## Calculated effective electron mass, effective hole mass and minimum direct gap of crystals of space group R-3m

This page gathers effective electron mass, effective hole mass and minimum direct gap for 8 crystals of space group R-3m. None of these numbers are measured. They come from GLLB-SC calculations run in GPAW. Structure relaxation was done beforehand, using PBEsol.

| crystal | electron mass (mₑ) | hole mass (mₑ) | minimum direct gap (eV) |
|---|---|---|---|
| NaSbTe2 | 0.171 | 0.539 | 1.7 |
| CdPbSe2 | 0.209 | 0.464 | 1.3 |
| Ca2PCl | 0.498 | 0.847 | 3.4 |
| RbBiS2 | 0.309 | 0.923 | 3.1 |
| Mg2PI | 0.316 | 0.444 | 3.2 |
| Zr3Si3N8 | 0.600 | 0.725 | 3.1 |
| KYS2 | 0.597 | 0.670 | 5.1 |
| Ca2PBr | 0.484 | 0.827 | 3.5 |

Crystals with a larger minimum direct gap tend to have a larger effective electron mass as well, though not in every case. The tendency does not hold for Ca2PBr and Zr3Si3N8. The minimum direct gap of Ca2PBr is 3.5 eV and that of Zr3Si3N8 is 3.1 eV, but the effective electron mass of Ca2PBr (0.484 mₑ) is smaller than that of Zr3Si3N8 (0.600 mₑ). The largest effective electron mass in the table belongs to Zr3Si3N8 (0.600 mₑ). The smallest effective electron mass belongs to NaSbTe2 (0.171 mₑ).